### Calculated mean nearest-neighbour distance and isotopically pure lattice thermal conductivity at 300 K of crystals of space group R-3m

Here 14 crystals of space group R-3m are set side by side by their mean nearest-neighbour distance and isotopically pure lattice thermal conductivity at 300 K. Every value was computed with PBEsol using GPAW.

```
crystal,mean nearest-neighbour distance (Å),"lattice thermal conductivity at 300 K, single isotopes (W/(m K))"
BP,1.861,392.7
B6O,1.574,273.0
B6As,1.781,143.8
B,1.720,132.7
ZnSiN2,1.988,13.1
CdCN2,1.513,6.4
RbLuS2,2.831,4.6
CsScSe2,2.916,2.6
CsYSe2,3.032,2.5
Ca2PCl,2.852,2.4
CsLaSe2,3.156,1.9
RbBiS2,2.951,1.9
Ba2PI,3.292,1.6
TlBiS2,2.902,1.3
```

The highest isotopically pure lattice thermal conductivity at 300 K in the table belongs to BP, at 392.7 W/(m K), while TlBiS2 sits at the other end with 1.3 W/(m K). In most cases, the crystals with the higher isotopically pure lattice thermal conductivity at 300 K turn out to be the ones with the smaller mean nearest-neighbour distance. BP and CdCN2 go against the tendency: BP has the higher isotopically pure lattice thermal conductivity at 300 K of the two (392.7 W/(m K) against 6.4 W/(m K)), while its mean nearest-neighbour distance is larger (1.861 Å against 1.513 Å). Going down the group for one element while the rest stays fixed pushes the isotopically pure lattice thermal conductivity at 300 K downwards without interruption: CsScSe2 2.6 W/(m K), CsYSe2 2.5 W/(m K), CsLaSe2 1.9 W/(m K).